### Sheets that contain tin: electron affinity, minimum direct gap and ionisation energy

Calculated electron affinity, minimum direct gap and ionisation energy are given for 13 sheets that contain tin, using PBE0@PBE as implemented in GPAW 26.7.0. Prior to these calculations, the geometries were relaxed using rev-vdW-DF2.

```
crystal              form  electron affinity (eV)  minimum direct gap (eV)  ionisation energy (eV)
BaSnF4       single layer                     0.9                      6.4                    6.76
ZrSnF6           2 layers                     1.5                      6.0                    7.47
SnPbBr4      single layer                     3.6                      4.2                    7.41
GeSnO2       single layer                     3.4                      3.7                    6.58
SnPS3            2 layers                     3.5                      3.2                    6.41
SnPbO2           4 layers                     3.4                      3.1                    5.49
PtSnS4           2 layers                     4.5                      2.8                    7.01
PtSn3Se8         2 layers                     4.5                      2.2                    6.70
GeSnSeS          2 layers                     3.3                      2.0                    5.21
GeSnBi4Te8   single layer                     3.8                      1.9                    5.45
SnSe             2 layers                     3.0                      1.9                    4.83
GeSnTe2      single layer                     3.3                      1.7                    4.99
Sn2BiSb3Te8      2 layers                     4.0                      1.1                    5.03
```

With 6.4 eV, the minimum direct gap of BaSnF4 is the largest in the set. At the other end, Sn2BiSb3Te8 has 1.1 eV. A larger minimum direct gap mostly goes with a higher ionisation energy, though not in every case. An exception is GeSnO2, whose minimum direct gap of 3.7 eV exceeds that of PtSnS4 (2.8 eV), yet whose ionisation energy (6.58 eV) is lower than that of PtSnS4 (7.01 eV). The trend is also broken by BaSnF4, whose minimum direct gap (6.4 eV) is larger than that of SnPbBr4 (4.2 eV) but whose ionisation energy (6.76 eV) is lower than the 7.41 eV found for SnPbBr4. A mean minimum direct gap of 1.6 eV is found for the 3 crystals that contain tellurium. The remaining crystals average 3.6 eV.